Listed are 6 crystals of four elements together with their longitudinal speed of sound, transverse speed of sound and formation energy. The values were calculated in Quantum ESPRESSO 7.5 with PBEsol.

```
crystal      structure  longitudinal speed of sound (km/s)  transverse speed of sound (km/s)  formation energy (eV/atom)
Ba2MgSO6         Fm-3m                                6.29                              3.53                      −2.176
CaGe2PbO6        Fm-3m                                6.82                              4.01                      −1.861
NaLiN2O6           R-3                                5.10                              2.87                      −1.080
CsRbPtI6         F-43m                                1.91                              1.05                      −1.020
Sc3Al3Ga2Pt      P-62m                                6.07                              3.68                      −0.875
LiLaCdSb2         Pmmm                                3.66                              2.01                      −0.614
```

For most pairs of crystals in the table, the one with the higher longitudinal speed of sound has the lower formation energy. CaGe2PbO6 and Ba2MgSO6 illustrate that the relation is not strict: CaGe2PbO6 has the higher longitudinal speed of sound of the two (6.82 km/s against 6.29 km/s), yet the higher formation energy (−1.861 eV/atom against −2.176 eV/atom).

Of all entries, the formation energy is highest for LiLaCdSb2 and lowest for Ba2MgSO6, the values being −0.614 eV/atom and −2.176 eV/atom respectively. Averaged over the 3 crystals that contain oxygen, the formation energy is −1.706 eV/atom. For the others it is −0.836 eV/atom.

It should be kept in mind that calculations of this type say nothing about whether all of these crystals can be made. Some exist only on paper.